Crystals of space group P-3m1: volume per atom and density

This table lists the volume per atom and density of 10 crystals of space group P-3m1, which I calculated with PBE+D3(BJ) in VASP. Note on the mean atomic mass: it is derived from the formula, not from the calculations.

```
crystal    mean atomic mass (u)  volume per atom (Å³)  density (g/cm³)
NbWS4                     67.50                 17.99              6.2
Zn2Ga2S5                  47.83                 17.37              4.6
Al2B4SbN5                 24.08                 12.23              3.3
Cu2Sb2Te5                112.07                 25.49              7.3
ZrTaS4                    66.74                 20.06              5.5
Sb2Te                    123.71                 30.71              6.7
NbSnS4                    56.64                 20.32              4.6
Bi2S                     150.01                 28.44              8.8
HfVS4                     59.61                 18.94              5.2
Hf3Te2Se4                122.95                 25.58              8.0
```

- Crystals with a higher mean atomic mass mostly have a higher density as well.
- Against this tendency, the density of Sb2Te (6.7 g/cm³) is lower than that of Cu2Sb2Te5 (7.3 g/cm³), although Sb2Te has a higher mean atomic mass (123.71 u against 112.07 u).
- Compared with Cu2Sb2Te5, Sb2Te is less dense although its atoms are heavier. Density equals the mean atomic mass divided by the volume per atom, and the volume per atom of Sb2Te is 30.71 Å³, against 25.49 Å³ for Cu2Sb2Te5. That explains it.
- The 3 crystals that contain tellurium have a mean density of 7.3 g/cm³, the others one of 5.5 g/cm³.